## Minimum direct gaps of crystals of space group Cm

For 15 crystals of space group Cm, the table gives minimum direct gaps. The values come from PBEsol calculations that I run in GPAW. I include the mean atomic mass for comparison, but it comes straight from the formula, not from the calculations.

```
crystal       mean atomic mass (u)  minimum direct gap (eV)
ScAl7N8                      21.62                     3.94
Al3InN4                      31.47                     2.22
Zn2GeO3                      41.90                     1.68
PbH2O2                       48.24                     2.44
Be3Cd3SeS5                   50.29                     1.79
LiLu4CuAg2S8                 77.66                     1.68
Na2HgSiTeSe3                 79.90                     0.95
Al3In2Sb3As2                 82.57                     0.42
Al2In4SbAs5                  84.13                     0.15
Al3Ga2InSb6                  88.81                     0.38
CsSrBr3                      92.05                     4.40
ZnCd5TeSe5                   95.82                     0.37
Cd4Pb4SeS7                   98.86                     1.56
Ge4PbTe3Se2                 103.85                     0.25
Bi3SbTe4Se2                 141.70                     0.23
```

Al2In4SbAs5 has the smallest minimum direct gap, 0.15 eV, and CsSrBr3 the largest, 4.40 eV. Crystals with a larger minimum direct gap mostly have a lower mean atomic mass, though not without exception. Against this tendency, CsSrBr3 has a larger minimum direct gap than Zn2GeO3 (4.40 eV against 1.68 eV) and yet a higher mean atomic mass (92.05 u against 41.90 u). Averaged over the crystals that contain antimony, 4 in all, the minimum direct gap is 0.29 eV. For the rest it is 1.93 eV.